This entry records distance to the site's neighbours and change in volume per atom of 15 point defects in crystals that contain strontium. The values were calculated with CHGNet 0.3.0, using the chgnet package.

| crystal | crystal structure | defect | mean distance to neighbours (Å) | change in volume (%) |
|---|---|---|---|---|
| SrCuO2 | P4/mmm | Ag-doped, cell of 32 atoms | 2.14 | 1.591 |
| SrPtGe3 | I4mm | 11.1% Ca | 3.44 | −0.356 |
| SrGaCu2 | R-3m | 25% Cd | 2.63 | 2.523 |
| SrCu4As2 | R-3m | 12.5% Si | 2.72 | −0.440 |
| SrCu2O3 | Cmmm | 8.33% F | 2.11 | 1.096 |
| BaSrTi2O6 | P4mm | Fe-doped, cell of 40 atoms | 2.05 | −0.055 |
| Sr3SiO | Imma | Sb-doped, cell of 40 atoms | 3.67 | 0.463 |
| SrGaSnH | P3m1 | Bi-doped, cell of 36 atoms | 2.96 | 1.065 |
| Sr2CuO3 | Immm | 10% Y | 2.43 | −1.450 |
| K5Sr2Sb3 | I4/mmm | Rb-doped, cell of 30 atoms | 3.90 | 0.142 |
| BaSrI2F2 | R-3m | Cs-doped, cell of 24 atoms | 3.61 | 1.663 |
| SrS | rock salt | Cl-doped, cell of 32 atoms | 3.12 | −0.280 |
| Sr3Ti2O7 | I4/mmm | 14.3% N | 2.03 | 0.761 |
| SrCu2O2 | I4_1/amd | 12.5% F | 2.05 | 0.679 |
| Sr2FeO3F | P4/nmm | 16.7% N | 1.75 | 0.243 |

The largest distance to the site's neighbours was found for Rb-doped K5Sr2Sb3, at 3.90 Å. The smallest distance to the site's neighbours was that of Sr2FeO3F with 16.7% N, at 1.75 Å. Across these crystals, the change in volume per atom showed no clear dependence on the distance to the site's neighbours. A mean distance to the site's neighbours of 2.28 Å was found for the 8 crystals that contain oxygen, and of 3.20 Å for the others.